Calculated values of mean nearest-neighbour distance and density for crystals that contain tin

Listed below are the mean nearest-neighbour distance and density of 14 crystals that contain tin, each computed at the LAK level with VASP 6.6.1.

| crystal | structure | mean nearest-neighbour distance (Å) | density (g/cm³) |
|---|---|---|---|
| Hf3Fe6Sn2C | P-3m1 | 2.4922 | 11.04 |
| Sn3N4 | Fd-3m | 2.1335 | 7.30 |
| SnO2 | rutile | 2.0725 | 6.77 |
| Ba2TiSnO6 | Fm-3m | 2.1938 | 6.48 |
| Ba3Ti2SnO9 | Cmmm | 2.1785 | 6.28 |
| HfSnSe4 | Cmmm | 2.6606 | 6.15 |
| SiSn2Pb | Pmm2 | 2.7729 | 5.64 |
| Sr2TiSnO6 | Fm-3m | 2.1498 | 5.62 |
| SnSe | rock salt | 3.0851 | 5.59 |
| Si2GeSnO8 | Cmm2 | 1.8168 | 5.58 |
| GeSn | wurtzite | 2.7067 | 5.18 |
| Si3SnO8 | C2/m | 1.8068 | 5.16 |
| Ca2ZrSnO6 | Fm-3m | 2.2013 | 4.70 |
| Si2GeSn | P-4m2 | 2.5057 | 4.09 |

The density and the mean nearest-neighbour distance did not show any consistent trend with respect to each other in this set.